Shear modulus and Poisson's ratio for a set of crystals that contain lead

Using the unnamed code at the rVV10 level, we obtained the shear modulus and Poisson's ratio of 8 crystals that contain lead, as listed below. Unlike the other columns, the mean atomic mass is obtained from the formula rather than from the calculations.

| crystal | shear modulus (GPa) | mean atomic mass (u) | Poisson's ratio |
|---|---|---|---|
| Ge3PbSe4 (Pm) | 15.72 | 92.6 | 0.272 |
| GePb3Se4 (R-3m) | 13.18 | 126.3 | 0.290 |
| GePb3Se4 (C2/m) | 13.20 | 126.3 | 0.289 |
| CdPbPF (P4/nmm) | 14.20 | 92.4 | 0.383 |
| GePbC2 (P-6m2) | 28.97 | 76.0 | 0.279 |
| PbH9C3I (P2_1/m) | 4.69 | 27.1 | 0.295 |
| PbI2 (P3m1) | 7.67 | 153.7 | 0.307 |
| GePbSe2 (R3m) | 15.27 | 109.4 | 0.274 |

Crystals with a higher Poisson's ratio tend to have a lower shear modulus. One departure from this trend involves CdPbPF and GePb3Se4 (R-3m): although the Poisson's ratio of CdPbPF is higher (0.383 versus 0.290), its shear modulus, 14.20 GPa, is higher than that of GePb3Se4 (R-3m), 13.18 GPa. Of all entries, CdPbPF has the highest Poisson's ratio (0.383) and Ge3PbSe4 the lowest (0.272).